CP2K calculations with PBE+D4 gave the ionisation energy, minimum direct gap and electron affinity of the 8 single layers in the table. Geometries come from an earlier relaxation with PBE+D3(BJ).

```
crystal   ionisation energy (eV)  minimum direct gap (eV)  electron affinity (eV)
AlCl3                       8.01                      5.5                   2.531
MgZnBr4                     7.09                      3.6                   3.584
Bi2Te3                      4.57                      1.2                   3.595
Sb2TeSe2                    5.38                      1.0                   4.546
As4Se3S3                    5.28                      1.0                   4.413
In2Cd2O5                    7.92                      1.0                   7.004
CdSbSe3                     5.71                      0.9                   4.797
Tl2O                        4.72                      0.9                   3.827
```

Sorting by electron affinity roughly reverses the order by minimum direct gap, with smaller minimum direct gaps mostly among crystals of larger electron affinity. Not every pair fits. Although the electron affinity of In2Cd2O5 is larger than that of Tl2O (7.004 eV, 3.827 eV), its minimum direct gap, 1.0 eV, is larger than the 0.9 eV of Tl2O. Close in electron affinity (3.584 eV, 3.595 eV), MgZnBr4 and Bi2Te3 are clearly apart in minimum direct gap (3.6 eV, 1.2 eV). The 3 crystals that contain selenium have a mean minimum direct gap of 1.0 eV, the others one of 2.4 eV.